I calculated the formation energy and net spin moment per atom of 14 crystals that contain iridium with PBEsol, using VASP, and collected the results in the following table. The column with the mean atomic mass was added from the formulas and was not an output of the calculations.

| crystal | structure | mean atomic mass (u) | formation energy (eV/atom) | net moment per atom (μB) |
|---|---|---|---|---|
| Fe2Ir7 | P-31m | 162 | -0.015 | 0.455 |
| Ta4Fe2IrOs | R-3m | 152 | -0.250 | 0.432 |
| Fe2CoPt2Ir3 | Pmm2 | 142 | -0.038 | 0.932 |
| Mg4CoNiIr10B4 | P4/m | 109 | -0.363 | 0.126 |
| Co5Ir3 | Cmm2 | 109 | 0.048 | 0.832 |
| YCo3Ir2 | P6/mmm | 108 | -0.131 | 0.830 |
| Fe2CoIr | Cmmm | 91 | 0.014 | 1.843 |
| Mn3CoIr2Ge6 | Cmmm | 87 | -0.152 | 0.437 |
| Fe6Ni3IrRu2 | Cmmm | 75 | 0.129 | 1.325 |
| CoCuIr4O8 | F-43m | 73 | -0.492 | 0.230 |
| Co3IrSi3Ge | Pm | 66 | -0.551 | 0.054 |
| Sr3ZnIrO6 | R-3c | 56 | -2.131 | 0.087 |
| NbVIr2O8 | Immm | 55 | -1.736 | 0.068 |
| Sr3LiIrO6 | R-3c | 51 | -2.233 | 0.181 |

I found that a larger net spin moment per atom usually went together with a higher formation energy. This did not hold for Sr3LiIrO6 and Co3IrSi3Ge. The net spin moment per atom of Sr3LiIrO6 was larger, 0.181 μB against 0.054 μB, yet its formation energy was lower, -2.233 eV/atom against -0.551 eV/atom. The mean formation energy was -1.648 eV/atom for the 4 crystals that contain oxygen and -0.131 eV/atom for the remaining ones.